This table holds calculated change in volume per atom and distance to the site's neighbours for 12 point defects in crystals that contain chlorine. The method is SevenNet-0+D3(BJ), and the program is SevenNet.

| crystal | crystal structure | defect | change in volume (%) | mean distance to neighbours (Å) |
|---|---|---|---|---|
| SbI3Cl8 | P-1 | O-doped, cell of 36 atoms | -1.22 | 1.830 |
| LiNbCl6 | R-3 | W-doped, cell of 32 atoms | -1.34 | 2.328 |
| MgZnCl4 | P-4m2 | Li-doped, cell of 24 atoms | -2.10 | 2.343 |
| TiAsCl | P3m1 | 25% S, −1% biaxial strain in the (0001) plane | 2.44 | 2.415 |
| ScCl3 | R-3 | 12.5% Zr | -1.01 | 2.494 |
| RbNiCl3 | P6_3/mmc | Li-doped, cell of 30 atoms | 0.33 | 2.527 |
| MgCl2 | R-3m | 6.25% Se, +2% biaxial strain in the (0001) plane | -0.35 | 2.684 |
| CsMgCl3 | P6_3/mmc | Br-doped, cell of 30 atoms | 0.88 | 2.696 |
| CdCl2 | R-3m | 8.33% Sb | 0.87 | 2.707 |
| Na4BrCl3 | Immm | 8.33% Se, −0.75% biaxial strain in the (100) plane | 0.90 | 2.871 |
| K4BrCl3 | R-3m | Te-doped, cell of 32 atoms | 1.87 | 3.322 |
| LaClO | P4/nmm | Te-doped, cell of 24 atoms | 2.08 | 3.533 |

Of all entries, TiAsCl with 25% S has the largest change in volume per atom (2.44 %) and Li-doped MgZnCl4 the smallest (-2.10 %). Crystals with a larger change in volume per atom mostly have a larger distance to the site's neighbours as well. TiAsCl with 25% S and CdCl2 with 8.33% Sb break the pattern. The change in volume per atom of TiAsCl with 25% S is larger (2.44 % against 0.87 %), but its distance to the site's neighbours is smaller (2.415 Å against 2.707 Å).